Density, minimum direct gap and mean nearest-neighbour distance of crystals that contain nickel

For 8 crystals that contain nickel, we calculated the density, minimum direct gap and mean nearest-neighbour distance with vdW-DF-cx, using SIESTA 5.4.2. The results are collected in the following table.

| crystal | density (g/cm³) | minimum direct gap (eV) | mean nearest-neighbour distance (Å) |
|---|---|---|---|
| Na2NiF6 (Fm-3m) | 3.3 | 1.4 | 2.00 |
| Na2NiO2 (Immm) | 3.6 | 0.9 | 2.07 |
| Na2NiO2 (Cmc2_1) | 3.8 | 1.0 | 2.07 |
| Rb2Ni3S4 (Fmmm) | 4.2 | 0.8 | 2.46 |
| ScNiSb (half-Heusler) | 6.7 | 1.3 | 2.63 |
| HfNiSi (half-Heusler) | 9.3 | 1.1 | 2.49 |
| HfNiGe (half-Heusler) | 10.4 | 1.3 | 2.52 |
| HfNiSn (half-Heusler) | 10.6 | 1.1 | 2.63 |

Looking at the density column, the values range from 3.3 g/cm³ for Na2NiF6 up to 10.6 g/cm³ for HfNiSn. In most cases, the crystal with the larger mean nearest-neighbour distance also has the higher density. An exception: ScNiSb has a mean nearest-neighbour distance of 2.63 Å and HfNiGe one of 2.52 Å, so the mean nearest-neighbour distance of ScNiSb is larger. Even so, the density of ScNiSb (6.7 g/cm³) is lower than that of HfNiGe (10.4 g/cm³). Each step down the group in HfNiSi 9.3 g/cm³, HfNiGe 10.4 g/cm³, HfNiSn 10.6 g/cm³ gives a larger value of the density. Splitting the table helps here: the 3 crystals that contain hafnium have an average density of 10.1 g/cm³, the other crystals one of 4.3 g/cm³.